Defect formation energy, outward shift of the neighbours and maximum shift of a host atom calculated for point defects in crystals that contain gallium

Listed below are the defect formation energy, outward shift of the neighbours and maximum shift of a host atom of 9 point defects in crystals that contain gallium. The values were calculated with UPET 0.3.1 at the PET-MAD-S 1.6 level.

```json
[
  {"crystal": "GaAs", "crystal structure": "Pa-3", "defect": "As vacancy, cell of 31 atoms", "defect formation energy (eV)": 1.90, "mean outward shift of neighbours (Å)": -0.10, "max. shift of a host atom (Å)": 0.8},
  {"crystal": "Nb6AlGa", "crystal structure": "Pm-3", "defect": "Nb vacancy, cell of 31 atoms", "defect formation energy (eV)": 2.34, "mean outward shift of neighbours (Å)": 0.00, "max. shift of a host atom (Å)": 0.2},
  {"crystal": "Al5GaAs3N3", "crystal structure": "P3m1", "defect": "Al-on-As antisite (next to 1 Al and 3 Ga), cell of 48 atoms", "defect formation energy (eV)": 2.20, "mean outward shift of neighbours (Å)": 0.04, "max. shift of a host atom (Å)": 0.2},
  {"crystal": "Mg6GaSb", "crystal structure": "Pmm2", "defect": "Mg-on-Sb antisite, cell of 32 atoms", "defect formation energy (eV)": 0.43, "mean outward shift of neighbours (Å)": -0.04, "max. shift of a host atom (Å)": 0.1},
  {"crystal": "AlGa4As5", "crystal structure": "Cm", "defect": "As-on-Ga antisite (site 4 of 4), cell of 30 atoms", "defect formation energy (eV)": 2.21, "mean outward shift of neighbours (Å)": 0.09, "max. shift of a host atom (Å)": 0.1},
  {"crystal": "Sc3GaN4", "crystal structure": "P4/mmm", "defect": "Ga-on-Sc antisite (site 2 of 2), cell of 32 atoms", "defect formation energy (eV)": 4.39, "mean outward shift of neighbours (Å)": -0.02, "max. shift of a host atom (Å)": 0.0},
  {"crystal": "Nb3Ga", "crystal structure": "Pm-3n", "defect": "Ga vacancy, cell of 31 atoms", "defect formation energy (eV)": 2.73, "mean outward shift of neighbours (Å)": 0.00, "max. shift of a host atom (Å)": 0.0},
  {"crystal": "LiGaAg2", "crystal structure": "Heusler", "defect": "Li-on-Ga antisite, cell of 32 atoms", "defect formation energy (eV)": 0.12, "mean outward shift of neighbours (Å)": -0.01, "max. shift of a host atom (Å)": 0.0},
  {"crystal": "GaAlSb2", "crystal structure": "Cm", "defect": "Al-on-Ga antisite (site 1 of 3), cell of 36 atoms", "defect formation energy (eV)": -0.06, "mean outward shift of neighbours (Å)": 0.00, "max. shift of a host atom (Å)": 0.0}
]
```

The upper end of the defect formation energy range is occupied by the Ga-on-Sc antisite in Sc3GaN4 (4.39 eV) and the lower end by the Al-on-Ga antisite in GaAlSb2 (−0.06 eV). The outward shift of the neighbours and the defect formation energy of the listed crystals do not appear to be correlated in any clear way.

The defect energies are calculated for neutral defects, with atoms exchanged with the pure elements.